### Calculated bulk modulus, Poisson's ratio, elastic constant C11 and minimum direct gap for crystals of space group Fd-3m

The bulk modulus, Poisson's ratio, elastic constant C11 and minimum direct gap shown for these 9 crystals of space group Fd-3m come from PBE calculations run in the unnamed code.

| crystal | bulk modulus (GPa) | Poisson's ratio | C11 (GPa) | minimum direct gap (eV) |
|---|---|---|---|---|
| VAgO3 | 142.3 | 0.40 | 165 | 1.0 |
| Zr3N4 | 204.1 | 0.32 | 288 | 0.8 |
| AgNbO3 | 118.9 | 0.32 | 171 | 1.6 |
| AgPO3 | 197.9 | 0.32 | 287 | 0.4 |
| Hf3N4 | 214.3 | 0.31 | 313 | 1.1 |
| TaAgO3 | 127.4 | 0.30 | 190 | 1.6 |
| SnS2 | 37.8 | 0.23 | 60 | 1.3 |
| Ge3N4 | 212.3 | 0.20 | 347 | 1.9 |
| Si3N4 | 293.6 | 0.17 | 513 | 3.4 |

In most cases, a crystal with a higher bulk modulus also has a higher elastic constant C11. VAgO3 runs against this: its bulk modulus is higher than that of AgNbO3 (142.3 GPa against 118.9 GPa), yet its elastic constant C11 is lower (165 GPa against 171 GPa).